### Table of volume per atom and density for crystals of four elements

I used Quantum ESPRESSO with PBE to calculate the volume per atom and density of 8 crystals of four elements, and the table lists the results. The column of mean atomic masses is derived from the formulas alone.

| crystal | structure | mean atomic mass (u) | volume per atom (Å³) | density (g/cm³) |
|---|---|---|---|---|
| MnCoSO | Cm | 40.5 | 13.751 | 4.889 |
| MgAl2GeC | P3m1 | 32.6 | 15.709 | 3.444 |
| LaYAl2O6 | Imm2 | 37.8 | 10.769 | 5.825 |
| YAlIn2N4 | P3m1 | 50.2 | 15.222 | 5.476 |
| CaLaGaO4 | I4mm | 44.7 | 13.055 | 5.682 |
| La2MgWO6 | R-3 | 58.2 | 12.723 | 7.595 |
| Cr4FeCoB4 | P4/m | 36.6 | 8.762 | 6.936 |
| Na2Li2Se3S | P3m1 | 41.1 | 22.218 | 3.072 |

Where one crystal has a higher density than another, its volume per atom is in most cases smaller. Compared with MnCoSO, YAlIn2N4 has a higher density, 5.476 g/cm³ against 4.889 g/cm³. Its volume per atom, however, is larger: 15.222 Å³ for YAlIn2N4 and 13.751 Å³ for MnCoSO. Although the atoms of YAlIn2N4 take up more room than those of MnCoSO, YAlIn2N4 has the higher density, because its mean atomic mass is 50.2 u compared with 40.5 u.